## Densities for crystals that contain aluminium

I calculated the densities for 6 crystals that contain aluminium with WC, using SIESTA 5.4.2, and list the results below. I did not calculate the mean atomic mass. It follows from the chemical formula.

```
crystal       structure  density (g/cm³)  mean atomic mass (u)
GaAlN2             P3m1              4.7                  31.2
Al2NiCu5           R-3m              7.5                  53.8
Lu2AlGaO6            Cm              7.7                  54.3
Al2Pt      antifluorite              7.9                  83.0
AlAgTe2            P3m1              6.1                  97.5
TaAl          CsCl type             10.5                 104.0
```

- As a rule, a higher density goes with a higher mean atomic mass in this table, with some exceptions.
- The tendency does not hold for Lu2AlGaO6 and AlAgTe2. Although Lu2AlGaO6 has the higher density, 7.7 g/cm³ compared with 6.1 g/cm³, its mean atomic mass of 54.3 u is lower than the 97.5 u of AlAgTe2.
- Despite its heavier atoms, AlAgTe2 is less dense than Lu2AlGaO6, because its atoms take up more room (26.7 Å³ against 11.7 Å³ per atom). With density equal to mean atomic mass over volume per atom, the volume difference decides the comparison.
- The density is highest for TaAl and lowest for GaAlN2.